## Volume per atom, formation energy, density and density of states near the Fermi level of crystals that contain nickel

Below are volume per atom, formation energy, density and density of states near the Fermi level of 12 crystals that contain nickel, calculated with rev-vdW-DF2 using VASP.

```
crystal,structure,volume per atom (Å³),formation energy (eV/atom),density (g/cm³),DOS within 0.2 eV of the Fermi level (states/eV per atom)
CoNiO4,Amm2,9.001,-0.8183,5.585,0.64
Al4Ni3Rh,P4/mmm,12.330,-0.7521,6.513,0.51
FeNiBr4,C2/m,23.907,-0.6111,5.026,0.74
NiPdSi2,Pmc2_1,13.497,-0.5046,6.806,0.25
Ni2SeS,P4mm,16.969,-0.3012,5.588,1.17
NiSe,NiAs type,15.274,-0.2693,7.483,0.65
NiPd3Te4,R3m,22.084,-0.2415,8.350,0.54
Ni2Ru2SiGe,P4mm,12.736,-0.2304,9.132,1.16
ZnNiSb,half-Heusler,17.314,-0.2195,7.859,0.39
NiHgO4,Amm2,11.067,-0.1745,8.085,0.51
InNiAu2,Pmmm,16.581,-0.0745,14.207,0.59
NiBN2,P-6m2,11.265,0.2493,3.594,0.43
```

- The largest volume per atom belongs to FeNiBr4 (23.907 Å³) and the smallest to CoNiO4 (9.001 Å³).
- Sorting by the density of states near the Fermi level does not sort the volume per atom in any clear way.
- CoNiO4 and NiSe have nearly the same density of states near the Fermi level (0.64 states/eV per atom, 0.65 states/eV per atom) but clearly different volume per atom: 9.001 Å³ vs 15.274 Å³.